Calculated elastic constant C13, maximum zone-centre phonon frequency without LO shift, density and bulk modulus of crystals that contain boron

Using UPET 0.3.1 at the PET-OMat-S level, I obtained the elastic constant C13, maximum zone-centre phonon frequency without LO shift, density and bulk modulus for 18 crystals that contain boron, as tabulated below.

| crystal | structure | C13 (GPa) | max. phonon at Γ, no LO shift (cm⁻¹) | density (g/cm³) | bulk modulus (GPa) |
|---|---|---|---|---|---|
| B3AsPN | P3m1 | 59.0 | 937.2 | 3.978 | 165.2 |
| AlB2Sb2P | I-4m2 | 65.8 | 595.1 | 4.681 | 85.5 |
| Ga3InBBi5 | R3m | 23.7 | 439.4 | 7.065 | 36.7 |
| NbCoB | P-62m | 191.8 | 525.0 | 8.142 | 249.3 |
| CoPdB2 | I-4m2 | 205.6 | 711.0 | 8.416 | 233.7 |
| ZrNbSiB | R3m | 119.7 | 528.1 | 5.888 | 154.4 |
| Zn3Ge3B2C2 | P-6m2 | 67.5 | 624.4 | 5.752 | 101.3 |
| Mg2ReB6 | P6/mmm | 38.4 | 818.6 | 6.018 | 184.3 |
| Ta6Si2B | P-62m | 135.3 | 617.4 | 13.701 | 210.2 |
| Al2InBAs4 | P3m1 | 40.0 | 578.0 | 4.412 | 67.2 |
| Zr6Sn2B | P-62m | 81.1 | 462.3 | 7.016 | 110.1 |
| Al2GaBN4 | I-4 | 153.5 | 778.8 | 4.128 | 215.8 |
| Al2BAs2P | P3m1 | 44.9 | 626.0 | 3.486 | 83.8 |
| GaB2Sb2As | P3m1 | 64.4 | 607.7 | 5.680 | 74.4 |
| B4PN3 | P3m1 | 127.6 | 1104.8 | 3.357 | 259.4 |
| Mn6AlBSb | P-6 | 76.5 | 580.8 | 7.095 | 104.6 |
| VMoB4 | P-6m2 | 138.8 | 950.6 | 5.978 | 278.9 |
| CrMoB4 | P-6m2 | 148.1 | 966.4 | 6.190 | 294.6 |

The elastic constant C13 ranges from 23.7 GPa for Ga3InBBi5 to 205.6 GPa for CoPdB2. As a rule, though not without exceptions, the crystals with a higher bulk modulus are also those whose elastic constant C13 is higher. An exception: Mg2ReB6 has a higher bulk modulus than AlB2Sb2P (184.3 GPa against 85.5 GPa), yet its elastic constant C13 of 38.4 GPa is lower than the 65.8 GPa of AlB2Sb2P. B3AsPN is a further exception: its bulk modulus is higher than that of Zn3Ge3B2C2 (165.2 GPa against 101.3 GPa), yet its elastic constant C13 is lower than that of Zn3Ge3B2C2 (59.0 GPa against 67.5 GPa).